We calculated the minimum direct gaps of 12 crystals of space group P-3m1 that contain selenium. The method was r2SCAN, and the runs were done in GPAW. All structures had already been relaxed with PBE+D3(BJ). The values here were calculated on those structures. Keep in mind that the mean atomic mass is not computed. It is fixed by the formula.

```
crystal	mean atomic mass (u)	minimum direct gap (eV)
Al2SeS	41	2.7
WSeS	98	1.8
MoSeS	69	1.7
Hf2Se3S	104	1.5
WTeSe	130	1.5
MoTeSe	101	1.4
ZrSnSe2S2	72	1.3
HfSnSe4	102	1.3
Hf3Se2S4	91	1.2
ZrSnSe4	88	1.2
GeSn3Se6S2	81	0.7
TiSn3Se6S2	78	0.5
```

- In the table, Al2SeS has the largest minimum direct gap. That value is 2.7 eV. At the other end sits TiSn3Se6S2, with 0.5 eV.
- Does the minimum direct gap follow the mean atomic mass? In this table, not in any clear way.
- Now split the table. 5 crystals contain tin. Their mean minimum direct gap is 1.0 eV. The others average 1.7 eV.